Computed change in volume per atom and distance to the site's neighbours for point defects in crystals that contain sulfur

Using PET-OMAD-S in UPET, we calculated the change in volume per atom and distance to the site's neighbours of 16 point defects in crystals that contain sulfur, and the results are listed below.

| crystal | crystal structure | defect | change in volume (%) | mean distance to neighbours (Å) |
|---|---|---|---|---|
| TiS2 | I4_1/amd | Sb-doped, cell of 24 atoms | 4.47 | 2.568 |
| YS | rock salt | 25% Se | 3.46 | 2.760 |
| Al2Ga2Se3S3 | P1 | 16.7% Cl | 2.97 | 2.682 |
| Co2CuS4 | spinel | 25% Si | 2.50 | 2.282 |
| CuS2 | Pa-3 | Br-doped, cell of 24 atoms | 1.86 | 2.298 |
| Cu2S | I4_1/amd | Cl-doped, +0.75% biaxial strain in the (001) plane, cell of 24 atoms | 1.08 | 2.363 |
| CdS | wurtzite | Se-doped, cell of 36 atoms | 0.72 | 2.616 |
| MoCS | Cmc2_1 | Cl-doped, cell of 36 atoms | 0.69 | 2.134 |
| Hg2TeS | R3m | I-doped, cell of 28 atoms | 0.64 | 3.039 |
| TiS | NiAs type | Cl-doped, cell of 36 atoms | 0.07 | 2.491 |
| SnPbSeS | R3m | Bi-doped, cell of 28 atoms | −0.04 | 2.904 |
| Ag3AsS4 | Pmn2_1 | Ge-doped, cell of 32 atoms | −0.25 | 2.230 |
| Cd2SeS | P3m1 | 6.25% Ga | −0.61 | 2.417 |
| TaPbS2 | P6_3/mmc | 12.5% Ga | −1.04 | 2.833 |
| Cu2ZnSnS4 | Pmn2_1 | Ga-doped, cell of 32 atoms | −1.65 | 2.296 |
| PdSbS | P2_13 | Ge-doped, cell of 24 atoms | −1.69 | 2.496 |

For these crystals, distance to the site's neighbours and change in volume per atom do not follow each other in any clear way.